We report minimum optical phonon frequency, volume per atom and shear modulus of 9 crystals that contain iridium, all computed with SevenNet-0 using SevenNet.

| crystal | structure | min. optical phonon at Γ (cm⁻¹) | volume per atom (Å³) | shear modulus (GPa) |
|---|---|---|---|---|
| Ti2IrRuO8 | Cmm2 | 81.2 | 10.959 | 65.0 |
| TiIr3O8 | Cmmm | 109.0 | 10.990 | 66.8 |
| PtIrO4 | Cmmm | 108.3 | 11.171 | 50.9 |
| IrRu2MoO8 | Pmmm | 68.7 | 11.171 | 61.1 |
| Cu5Ir | C2/m | 71.8 | 12.379 | 48.1 |
| CoPtIr2Si4 | Pm | 66.5 | 13.852 | 47.6 |
| Al4NiAgIr2 | Cmmm | 31.0 | 14.110 | 31.3 |
| Ir3Ru7 | P-6m2 | 23.3 | 14.182 | 41.6 |
| ZrVIrSi2 | I-4m2 | 99.5 | 15.536 | 29.1 |

Crystals with a higher shear modulus mostly have a smaller volume per atom. The trend does not hold for TiIr3O8 and Ti2IrRuO8: with a higher shear modulus (66.8 GPa against 65.0 GPa), TiIr3O8 has a larger volume per atom (10.990 Å³ against 10.959 Å³). The volume per atom is largest for ZrVIrSi2, at 15.536 Å³, and smallest for Ti2IrRuO8, at 10.959 Å³.